## Crystals that contain zirconium: elastic constant C11 and bulk modulus

Listed below are 13 crystals that contain zirconium together with their elastic constant C11 and bulk modulus, each obtained from a MACE-MPA-0 calculation in MACE 0.3.16.

```
crystal      structure  C11 (GPa)  bulk modulus (GPa)
ZrMoN2          P4/mmm      395.7               282.6
Zr2HfCN2         P-3m1      473.3               259.9
ZrTi4N5           I4/m      466.6               245.4
Ca2ZrTiO6       P4/mmm      280.6               169.0
ZrPdSi           P-62m      223.9               152.1
Zr5As3C2          R-3m      270.2               150.8
ZrNbSnO6          P3m1      253.5               143.2
Zr2Fe2AsI          R3m      218.7               139.0
ZrVSiC          P4/mmm      265.3               123.7
Zr6InCoSb        P-62m      175.4               106.9
ZrAl3       Cu3Au type      169.6               106.4
Zr3HfS8         P4/mmm      119.5               103.1
BaZrAl4Au4        P4mm      117.0                79.5
```

In terms of bulk modulus, ZrMoN2 (282.6 GPa) and BaZrAl4Au4 (79.5 GPa) mark the two ends of the range. There is a general tendency for the elastic constant C11 to be higher where the bulk modulus is higher, although the pattern is not strict. One departure from the trend involves ZrPdSi and ZrVSiC. The bulk modulus is 152.1 GPa for ZrPdSi and 123.7 GPa for ZrVSiC, whereas the elastic constant C11 is 223.9 GPa and 265.3 GPa respectively, so the elastic constant C11 of ZrPdSi is lower despite its higher bulk modulus. Splitting the table, the 3 entries that contain nitrogen average 262.6 GPa in bulk modulus, compared with 127.4 GPa for the others.